**Table of band gap, formation energy and volume per atom for crystals of space group Pmm2**

This page collects the band gap, formation energy and volume per atom of 10 crystals of space group Pmm2, as calculated with LDA in SIESTA 5.4.2.

| crystal | band gap (eV) | formation energy (eV/atom) | volume per atom (Å³) |
|---|---|---|---|
| BaCaZr2O6 | 3.2 | -3.809 | 14.0 |
| HfTiN2Cl2 | 0.9 | -2.192 | 16.9 |
| Ti2PdPtSiGe | 0.8 | -0.808 | 16.5 |
| CdHg3I8 | 1.3 | -0.730 | 38.0 |
| ReMo3Se8 | 0.0 | -0.579 | 19.4 |
| Al3Ga3As5N | 0.5 | -0.361 | 20.3 |
| Al3P5N8 | 0.0 | -0.304 | 11.3 |
| InAu5 | 0.0 | -0.044 | 17.5 |
| HfSiC2 | 0.0 | 0.375 | 12.0 |
| GeSiC2 | 0.0 | 0.659 | 11.5 |

A larger band gap tends to go with a lower formation energy, although not in every case. This does not hold for CdHg3I8 and HfTiN2Cl2. The band gap of CdHg3I8 is larger (1.3 eV against 0.9 eV), but its formation energy of -0.730 eV/atom is higher than the -2.192 eV/atom of HfTiN2Cl2. LDA tends to give band gaps that are smaller than those measured.